## Worked example: distance to the site's neighbours, maximum gap near the Fermi level and change in volume per atom of point defects in crystals that contain zinc

Using the unnamed code at the PBEsol level, we computed the distance to the site's neighbours, maximum gap near the Fermi level and change in volume per atom of 14 point defects in crystals that contain zinc. The table collects these results.

| crystal | crystal structure | defect | mean distance to neighbours (Å) | max. gap near the Fermi level (eV) | change in volume (%) |
|---|---|---|---|---|---|
| Mg2ZnCdO4 | P3m1 | 25% Cl | 2.577 | 0.26 | 19.73 |
| Mg2ZnO3 | P-3m1 | Sb-doped, cell of 36 atoms | 2.288 | 1.45 | 5.57 |
| Mg3ZnO4 | Pmmm | 8.33% In | 2.207 | 1.95 | 4.49 |
| ZnO | rock salt | 3.7% Y | 2.226 | 0.88 | 2.71 |
| ZnCd5Se2S4 | Cm | Cl-doped, cell of 24 atoms | 2.728 | 0.82 | 2.46 |
| ZnSiP2 | I-42d | In-doped, cell of 32 atoms | 2.489 | 1.15 | 2.08 |
| MgZnO2 | P-4m2 | 25% Ga | 1.916 | 1.50 | 1.87 |
| ZnCu2GeS4 | Pmn2_1 | In-doped, cell of 32 atoms | 2.446 | 0.51 | 1.67 |
| Zn3HgS4 | P-4m2 | P-doped, +1.2% biaxial strain in the (001) plane, cell of 32 atoms | 2.311 | 0.97 | 0.40 |
| Zn3Cd3TeSe5 | P3m1 | Au-doped, cell of 48 atoms | 2.577 | 0.38 | 0.32 |
| ZnWO4 | P2/c | Mo-doped, cell of 24 atoms | 1.943 | 2.57 | -0.21 |
| Cu2ZnSnS4 | I-4 | Sc-doped, cell of 32 atoms | 2.439 | 0.34 | -0.37 |
| Mg2Zn4Te3S3 | Cm | Au-doped, cell of 36 atoms | 2.677 | 0.58 | -0.49 |
| ZnTe | zinc blende | 12.5% Cl | 2.600 | 0.49 | -0.60 |

Crystals with a larger maximum gap near the Fermi level mostly have a smaller distance to the site's neighbours, although this is a tendency rather than a strict rule. The tendency does not hold for Cl-doped ZnCd5Se2S4 and Sc-doped Cu2ZnSnS4. The maximum gap near the Fermi level of Cl-doped ZnCd5Se2S4 is larger, 0.82 eV against 0.34 eV, but its distance to the site's neighbours, 2.728 Å, is larger than that of Sc-doped Cu2ZnSnS4, 2.439 Å.